Young's modulus, lattice parameter a and transverse speed of sound for a set of crystals of space group Fm-3m that contain oxygen

The table below lists the Young's modulus, lattice parameter a and transverse speed of sound of 13 crystals of space group Fm-3m that contain oxygen. All values were calculated with PBE in VASP.

```
crystal    Young's modulus (GPa)    a (Å)  transverse speed of sound (km/s)
Sr6SnPbO2                   82.1  10.3900                              2.58
Ba2TaBiO6                  136.1   8.6888                              2.58
BaNb2PbO6                  165.0   8.2006                              2.85
BaCaRu2O6                  200.1   7.9649                              3.52
KLaSn2O6                   214.8   8.1986                              3.72
BaCaSn2O6                  217.7   8.2493                              3.81
Ba2NbRuO6                  219.0   8.1441                              3.51
Ba2ZrNbO6                  220.0   8.3450                              3.70
BaSrNb2O6                  220.6   8.1924                              3.73
BaCaZr2O6                  222.9   8.3700                              4.14
BaSrZr2O6                  228.4   8.4028                              4.04
Ba2TiSnO6                  232.8   8.2186                              3.81
K2TaSbO6                   286.7   8.0399                              4.40
```

The largest lattice parameter a in the table belongs to Sr6SnPbO2, with 10.3900 Å, and the smallest lattice parameter a to BaCaRu2O6, with 7.9649 Å. No clear trend links the Young's modulus to the lattice parameter a in this table. The lattice parameter a hardly distinguishes BaCaRu2O6 (7.9649 Å) from K2TaSbO6 (8.0399 Å), but the Young's modulus does: 200.1 GPa against 286.7 GPa. Averaged over the 3 crystals that contain strontium, the lattice parameter a is 8.9951 Å. For the others, the mean is 8.2420 Å.